For each of 10 point defects in crystals that contain scandium, the table gives gap between filled and empty levels and maximum atomic spin moment. Values are results of LDA calculations carried out with CP2K. Geometry relaxation had been carried out with PBE and was not repeated here.

\begin{tabular}{lrrrr}
\hline
crystal & crystal structure & defect & gap between filled and empty levels (eV) & max. spin moment of an atom (μB) \\
\hline
ScInSiGeO7 & P1 & P-doped, cell of 33 atoms & 0.621 & 0.776 \\
ScBO3 & R-3c & Ge-doped, cell of 30 atoms & 0.371 & 0.574 \\
Sc2O3 & R-3c & 3.57\% Pb & 0.305 & 0.361 \\
YSc2Al2InN6 & P1 & 8.33\% C & 0.224 & 0.555 \\
ScInN2 & P3m1 & C-doped, +3.6\% biaxial strain in the (0001) plane, cell of 36 atoms & 0.165 & 0.582 \\
Sc2AlBiO6 & R3 & Bi vacancy, cell of 39 atoms & 0.156 & 0.166 \\
ScAlCS & Pmm2 & Sc vacancy, cell of 31 atoms & 0.000 & 0.399 \\
ScN & rock salt & Sc vacancy, cell of 31 atoms & 0.000 & 0.128 \\
Sc3InN4 & I4/mmm & N interstitial, cell of 33 atoms & 0.000 & 0.324 \\
Sc2GaInO6 & R3 & Cd-doped, cell of 40 atoms & 0.000 & 0.123 \\
\hline
\end{tabular}

At the upper end of the maximum atomic spin moment range is P-doped ScInSiGeO7 with 0.776 μB. At the lower end is Cd-doped Sc2GaInO6 with 0.123 μB. A larger gap between filled and empty levels mostly goes with a larger maximum atomic spin moment in this set. The Bi vacancy in Sc2AlBiO6 and the Sc vacancy in ScAlCS do not follow this tendency. The Bi vacancy in Sc2AlBiO6 has the larger gap between filled and empty levels (0.156 eV against 0.000 eV), but its maximum atomic spin moment (0.166 μB) is smaller than that of the Sc vacancy in ScAlCS (0.399 μB). A further exception is Sc2O3 with 3.57% Pb. Its gap between filled and empty levels is larger than that of C-doped ScInN2 (0.305 eV against 0.165 eV), yet its maximum atomic spin moment is smaller (0.361 μB against 0.582 μB).